**Calculated band gap and ionisation energy for films with (311) faces**

The table lists the band gap and ionisation energy of 7 films with (311) faces, calculated with r2SCAN in the unnamed plane-wave code.

```
crystal     crystal structure              film  band gap (eV)  ionisation energy (eV)
Mg2Si(311)       antifluorite            11.4 Å            0.2                   3.709
Li2O(311)        antifluorite             9.7 Å            3.0                   4.289
SrF2(311)            fluorite            10.6 Å            6.2                   7.226
Cu2O(311)               Pn-3m             6.4 Å            0.7                   4.787
MoO2(311)            fluorite             8.9 Å            0.8                   4.889
Si(311)               diamond  16.4 Å, H-capped            1.1                   4.916
CaF2(311)            fluorite            11.4 Å            6.5                   7.619
```

Where the ionisation energy is higher, the band gap is usually larger too. MoO2(311) departs from this trend. Its ionisation energy is higher than that of Li2O(311) (4.889 eV against 4.289 eV), yet its band gap is smaller (0.8 eV against 3.0 eV). CaF2(311) has the largest band gap in the table, and Mg2Si(311) has the smallest band gap.